### Calculated surface energy, work function and mean nearest-neighbour distance of films that contain tantalum

The table below lists the surface energy, work function and mean nearest-neighbour distance of 13 films that contain tantalum. All values were calculated with PBE in VASP.

| crystal | crystal structure | film | surface energy (J/m²) | work function (eV) | mean nearest-neighbour distance (Å) |
|---|---|---|---|---|---|
| TaAl3(100) | I4/mmm | 9.7 Å | 1.96 | 4.4 | 2.7160 |
| TaNb3(110) | Fm-3m | 4.7 Å | 2.17 | 4.4 | 2.7069 |
| TaCu(10-10) | R-3m | 4.8 Å | 1.82 | 4.2 | 2.6136 |
| TaAlRu2(110) | P4/mmm | 6.6 Å | 2.42 | 4.7 | 2.6127 |
| TiTaSiGe(100) | Pmmn | 3.6 Å | 1.68 | 4.0 | 2.5844 |
| TaAs(100) | I4_1md | 6.9 Å | 2.16 | 4.8 | 2.5756 |
| TiTaSi2(100) | Immm | 7.1 Å | 1.99 | 4.0 | 2.5698 |
| Ta2AsP(010) | Imm2 | 8.6 Å | 2.55 | 4.7 | 2.5345 |
| TaNi2(110) | I4/mmm | 11.2 Å | 2.11 | 4.7 | 2.5343 |
| TaCo3(0001) | R-3m | 10.4 Å | 2.71 | 5.0 | 2.4888 |
| TiTaS2(100) | Imm2 | 4.9 Å | 1.24 | 4.0 | 2.4636 |
| TaC(11-20) | P6_3mc | 6.9 Å | 2.16 | 4.3 | 2.0375 |
| HfTa2O6(10-10) | P-3m1 | 9.4 Å | 0.64 | 4.1 | 2.0284 |

Across most of the table, the crystals with a higher surface energy are also the ones with a larger work function. TaNi2(110) and TaNb3(110) are one counterexample. The surface energy of TaNb3(110) (2.17 J/m²) is higher than that of TaNi2(110) (2.11 J/m²), but the work function of TaNb3(110) (4.4 eV) is smaller than that of TaNi2(110) (4.7 eV). If only the 3 crystals that contain titanium are considered, the mean work function is 4.0 eV. The remaining crystals give a mean of 4.5 eV.